The table lists the volume per atom and density of 6 crystals of space group Pm-3m, calculated with r2SCAN in the unnamed code. The mean atomic mass follows from the formula alone and was not calculated.

| crystal | volume per atom (Å³) | density (g/cm³) | mean atomic mass (u) |
|---|---|---|---|
| Be | 10.22 | 1.464 | 9.01 |
| Co | 12.59 | 7.773 | 58.93 |
| Ru | 15.44 | 10.873 | 101.07 |
| Al | 19.85 | 2.257 | 26.98 |
| ScPt3Sb | 23.11 | 10.808 | 150.39 |
| Cd | 25.54 | 7.309 | 112.41 |

Cd has the largest volume per atom in the table, 25.54 Å³, and Be the smallest volume per atom, 10.22 Å³. In most cases, a crystal with a higher mean atomic mass also has a larger volume per atom. Co and Al are an exception. With 58.93 u against 26.98 u, Co has the higher mean atomic mass, yet its volume per atom of 12.59 Å³ is smaller than the 19.85 Å³ of Al.